For 13 crystals that contain rubidium, the band gaps given here were obtained from PBEsol calculations carried out with Quantum ESPRESSO. The mean atomic mass is fixed by the formula of each crystal and is therefore not a calculated quantity.

```
crystal,mean atomic mass (u),band gap (eV)
RbKMg2F6 (P4/mmm),29,7.152
Rb4ClF3 (Pm-3m),54,5.135
RbSrCO3F (P-6m2),36,4.243
RbCaI3 (Pnma),101,3.364
RbScO2 (R-3m),41,3.281
Rb4AlGa3O8 (P-4m2),44,2.800
CsRbSnCl6 (F-43m),61,2.513
RbLiTa2O6 (R32),55,2.342
Rb2PtCl4 (P4/mmm),73,1.978
Cs2Rb2CuIrC4 (P3m1),74,0.830
RbYCdN2 (P222),63,0.301
RbW3 (Fm-3m),159,0.000
CsRbOs4O12 (I-4m2),65,0.000
```

Taken separately, the 3 crystals that contain fluorine average 5.510 eV in band gap, and the rest average 1.741 eV. There is a general tendency for the mean atomic mass to be lower in crystals whose band gap is larger. RbCaI3 and RbLiTa2O6 go against this: RbCaI3 has the larger band gap of the two (3.364 eV against 2.342 eV), yet its mean atomic mass is higher (101 u against 55 u). The comparison of Rb4ClF3 with RbScO2 yields an exception too, because the band gap of Rb4ClF3 is larger (5.135 eV against 3.281 eV) and yet its mean atomic mass is higher, 54 u as opposed to 41 u for RbScO2.